For 10 crystals of space group I-4 that contain sulfur, the effective electron mass, density, effective hole mass and lattice parameter a were calculated with HSE06, using the unnamed code. The table collects the results.

```
crystal     electron mass (mₑ)  density (g/cm³)  hole mass (mₑ)  a (Å)
AlGaS5                    0.60            2.857            0.92   6.96
K2GaInS4                  0.35            2.940            0.85   7.03
Li2GaInS4                 0.33            3.168            0.69   5.64
Na2GaInS4                 0.30            2.983            0.71   6.34
LiCdAgSiS4                0.27            3.707            1.08   5.51
NaCdAgSiS4                0.26            3.555            1.22   5.53
CdCuAgSiS4                0.22            4.377            0.58   5.55
GaAg2BS4                  0.22            4.666            0.81   5.62
CdAgAuSiS4                0.20            5.355            0.86   5.58
GaInAu2S4                 0.10            6.456            0.28   5.73
```

Crystals with a higher density mostly have a smaller effective electron mass. Li2GaInS4 and Na2GaInS4 go against the tendency. With 3.168 g/cm³ against 2.983 g/cm³, the density of Li2GaInS4 is higher, while its effective electron mass, 0.33 mₑ, is larger than that of Na2GaInS4, 0.30 mₑ. The series Li2GaInS4 0.33 mₑ, Na2GaInS4 0.30 mₑ, K2GaInS4 0.35 mₑ replaces one element by the next one down its group. The effective electron mass does not change in one direction along it. The largest effective electron mass belongs to AlGaS5 (0.60 mₑ), the smallest effective electron mass to GaInAu2S4 (0.10 mₑ).